Each of the 10 films with (110) faces in this table has its minimum direct gap and electron affinity given, calculated with PBEsol in CP2K 2026.2. Structure relaxation was done separately, with PBE.

| crystal | crystal structure | film | minimum direct gap (eV) | electron affinity (eV) |
|---|---|---|---|---|
| AgIO4(110) | I-42m | 11.1 Å | 0.8 | 6.35 |
| InP(110) | zinc blende | 6.3 Å | 1.1 | 4.71 |
| InAlN2(110) | I-42d | 8.4 Å | 0.9 | 4.48 |
| MgZnCd2S2O2(110) | Amm2 | 8.7 Å | 1.2 | 4.43 |
| BN(110) | zinc blende | 12.8 Å | 2.9 | 4.28 |
| LiInTe2(110) | I-42d | 9.2 Å | 1.6 | 3.93 |
| In2AsP(110) | I-42d | 4.3 Å | 1.7 | 3.56 |
| SiO2(110) | C222_1 | 4.4 Å | 5.3 | 3.05 |
| AgBiO2(110) | Pmc2_1 | 10.6 Å | 1.6 | 2.87 |
| CsH(110) | CsCl type | 13.6 Å | 2.5 | 0.60 |

- The minimum direct gap ranges from 0.8 eV for AgIO4(110) up to 5.3 eV for SiO2(110).
- Crystals with a larger electron affinity mostly have a smaller minimum direct gap.
- BN(110) and AgBiO2(110) go against this. BN(110) has the larger electron affinity, 4.28 eV to 2.87 eV, while its minimum direct gap of 2.9 eV is larger than the 1.6 eV of AgBiO2(110).
- Another pair that does not fit is SiO2(110) and CsH(110). With 3.05 eV against 0.60 eV, SiO2(110) has the larger electron affinity. Its minimum direct gap, however, is larger: 5.3 eV for SiO2(110) against 2.5 eV for CsH(110).